### Estimated Vickers hardness, elastic constant C33 and elastic constant C13 of crystals of space group P-4m2

The estimated Vickers hardness, elastic constant C33 and elastic constant C13 in the following table were computed in CP2K 2026.2 with PBEsol, for 9 crystals of space group P-4m2. Unlike the other columns, the mean atomic mass was not calculated but taken from the formula.

```
crystal  estimated Vickers hardness (GPa)  mean atomic mass (u)  C33 (GPa)  C13 (GPa)
SiSn3                                 3.9                 96.05         70       31.2
In2SbAs                               3.3                106.58         66       36.8
Al2SbAs                               5.0                 62.66         89       43.2
SiGe3                                 7.6                 61.49        120       45.1
In2AsP                                4.3                 83.88         85       47.1
Si7Sn                                 7.9                 39.41        134       54.9
Si7Ge                                 9.1                 33.65        148       58.0
In2AsN                                3.8                 79.64        103       67.7
SiC3                                 40.4                 16.03        674      135.0
```

There is a general tendency for the mean atomic mass to fall as the estimated Vickers hardness rises, though not in every case. SiSn3 and In2AsN go against this. The estimated Vickers hardness of SiSn3 is higher (3.9 GPa against 3.8 GPa), but its mean atomic mass is higher than that of In2AsN (96.05 u against 79.64 u).